For this table we took 8 films that contain iron and ran PBEsol calculations in VASP to get their work function, surface energy and net spin moment per atom.

| crystal | crystal structure | film | work function (eV) | surface energy (J/m²) | net moment per atom (μB) |
|---|---|---|---|---|---|
| FeSn(10-10) | P6/mmm | 12.0 Å | 4.4 | 1.3 | 1.0 |
| AlFe3(111) | Cu3Au type | 4.2 Å | 4.9 | 2.3 | 1.8 |
| Fe2Ni5(100) | C2/m | 15.0 Å | 4.9 | 2.6 | 1.2 |
| FeNiPd(010) | Imm2 | 3.5 Å | 4.7 | 2.4 | 1.4 |
| Fe2AsI(11-20) | P-6m2 | 7.5 Å | 4.3 | 0.6 | 1.2 |
| FeRu(001) | Fd-3m | 5.5 Å | 4.9 | 3.1 | 1.1 |
| MnFePdSi(110) | F-43m | 8.2 Å | 4.8 | 1.9 | 1.2 |
| FeBi2(101) | I4/mcm | 8.7 Å | 4.0 | 0.5 | 0.8 |

The highest surface energy in the table belonged to FeRu(001) (3.1 J/m²), and the lowest surface energy belonged to FeBi2(101) (0.5 J/m²). When we lined up surface energy against work function, the crystals with a higher surface energy mostly had a larger work function too, though not in every case. An exception we marked was FeNiPd(010). Its surface energy of 2.4 J/m² was higher than the 2.3 J/m² of AlFe3(111), but its work function of 4.7 eV came out smaller than the 4.9 eV of AlFe3(111).